The table below gives the volume per atom, isotopically pure lattice thermal conductivity at 300 K and density of 6 crystals of space group P4/mmm, as calculated with PET-OMat-S in UPET.

```
crystal   volume per atom (Å³)  lattice thermal conductivity at 300 K, single isotopes (W/(m K))  density (g/cm³)
YBi2IO4                   18.9                                                              4.52            7.657
Li4SeS                    16.7                                                              6.97            2.303
CsMg4P3                   25.6                                                              3.07            2.616
GaAlN2                     9.1                                                             18.28            5.692
YBi2ClO4                  17.2                                                              5.24            7.298
CsCd4P3                   27.1                                                              0.84            5.183
```

The isotopically pure lattice thermal conductivity at 300 K ranges from 0.84 W/(m K) for CsCd4P3 to 18.28 W/(m K) for GaAlN2. The sequence of the crystals by volume per atom and their sequence by isotopically pure lattice thermal conductivity at 300 K run in exactly opposite directions throughout.